Table of maximum atomic spin moment and maximum gap near the Fermi level for point defects in crystals that contain yttrium

For 14 point defects in crystals that contain yttrium, the maximum atomic spin moment and maximum gap near the Fermi level were calculated with HSE06 using VASP, and the results are given below. Before these calculations, all structures had been relaxed with r2SCAN.

```
crystal    crystal structure                                     defect  max. spin moment of an atom (μB)  max. gap near the Fermi level (eV)
LaYP2O8                I-4m2                                     25% Ge                              0.17                               6.249
BaY2O4                spinel               Ba vacancy, cell of 27 atoms                              0.43                               3.180
Y3InN4                  R-3m                 Cd-doped, cell of 32 atoms                              0.14                               1.725
Na3CaYSe4              P-43m         Ca-on-Y antisite, cell of 36 atoms                              0.10                               3.189
YAlO3                   Pnma                 Sn-doped, cell of 40 atoms                              0.40                               4.582
YGa2InN4                 I-4                 Ca-doped, cell of 32 atoms                              0.18                               1.521
YScTa2O8                  P2                                    12.5% F                              0.33                               3.622
YVO4                I4_1/amd                 Ge-doped, cell of 36 atoms                              0.20                               3.804
YScAlInN4               P2/m               Sc vacancy, cell of 31 atoms                              0.35                               1.461
YCuO2                   R-3m                 Cd-doped, cell of 28 atoms                              0.22                               1.702
NaYS2                   R-3m                Y vacancy, cell of 27 atoms                              0.29                               2.655
LaYH6O6                  P-6  H vacancy (site 2 of 2), cell of 27 atoms                              0.72                               2.817
YHSe                   P-6m2                  N-doped, cell of 24 atoms                              0.57                               1.524
LaYO3                   P3m1                Y vacancy, cell of 29 atoms                              0.67                               3.957
```

Here the maximum gap near the Fermi level shows no consistent relation to the maximum atomic spin moment. Averaged over the 3 crystals that contain indium, the maximum gap near the Fermi level is 1.569 eV. For the rest it is 3.389 eV.